### Computed minimum optical phonon frequency and density for a set of crystals that contain titanium

Below we give the minimum optical phonon frequency and density for 12 crystals that contain titanium, as calculated with PBEsol in VASP. Unlike the other columns, the mean atomic mass is not a calculated result. It follows from the formula alone.

```
crystal     structure  mean atomic mass (u)  min. optical phonon at Γ (cm⁻¹)  density (g/cm³)
TiO2           P6_222                    27                           −29.58             2.24
TiAl12           Im-3                    29                           120.70             2.82
Mg2ZrTiO6        I4/m                    28                          −266.31             4.16
ZrTiO4           Cmmm                    34                          −180.41             4.87
HfTi3O8          C222                    38                            93.44             5.21
ZrTiH2           Pmmm                    35                           164.73             5.23
Ti2BrN          P-6m2                    47                           164.84             5.98
TiGa           P4/nmm                    59                            26.48             6.12
ZrTiPb2Se6         Cm                   103                           −39.11             6.21
ZrHfTi2Se8       P422                    83                           −61.02             6.25
Hf2TiTaSi4       Pmmm                    87                            48.46             9.13
TiPd7           Fm-3m                    99                            43.30            11.33
```

Across the table, the minimum optical phonon frequency gives no clear indication of the mean atomic mass. The highest minimum optical phonon frequency belongs to Ti2BrN (164.84 cm⁻¹) and the lowest minimum optical phonon frequency to Mg2ZrTiO6 (−266.31 cm⁻¹). Negative values in the table stand for imaginary frequencies. Where one appears, the structure does not remain stable in this form.